The table lists band gap, ionisation energy and electron affinity for 15 films that contain germanium, all calculated with PBEsol in Quantum ESPRESSO 7.5.

```
crystal            crystal structure              film  band gap (eV)  ionisation energy (eV)  electron affinity (eV)
GeSnTe2(010)                      Cm             6.4 Å          0.239                   4.513                     4.3
GeSnTeS(11-20)                   R3m             6.2 Å          0.339                   4.512                     4.2
Si3Ge(010)                      Imm2  12.8 Å, H-capped          0.507                   4.409                     3.9
Ge4SnTe4Se(11-20)                R3m             8.4 Å          0.528                   4.642                     4.1
SiGe(010)                       Ama2  22.2 Å, H-capped          0.565                   4.500                     3.9
GeSn(110)                zinc blende   8.6 Å, H-capped          0.670                   4.459                     3.8
Ge2BiSbTe5(010)                   Cm             6.1 Å          0.705                   4.501                     3.8
Si5Ge(010)                      Imm2  17.4 Å, H-capped          0.713                   4.514                     3.8
ZnGeO3(11-20)                    R3c            10.1 Å          1.159                   7.012                     5.9
InAgGe2O6(11-20)                 R-3            10.4 Å          1.227                   6.909                     5.7
ZrGeO4(010)                     Cmmm             6.7 Å          1.874                   7.547                     5.7
MgGeN2(010)                   Pna2_1             9.9 Å          2.169                   5.534                     3.4
CaLi2GeO4(100)                 I-42m            12.8 Å          3.575                   7.054                     3.5
HfGeO4(010)                   P2_1/m             3.9 Å          4.491                   7.656                     3.2
SrGeF6(110)                    Fm-3m            14.9 Å          4.741                   7.936                     3.2
```

As a rule, a higher ionisation energy goes with a larger band gap in this table. Compare GeSnTe2(010) with GeSn(110): GeSnTe2(010) has the higher ionisation energy, 4.513 eV against 4.459 eV, and still its band gap (0.239 eV) is smaller than that of GeSn(110) (0.670 eV). With an ionisation energy of 7.012 eV and 7.054 eV, ZnGeO3(11-20) and CaLi2GeO4(100) are close, but their band gap differs clearly, 1.159 eV against 3.575 eV.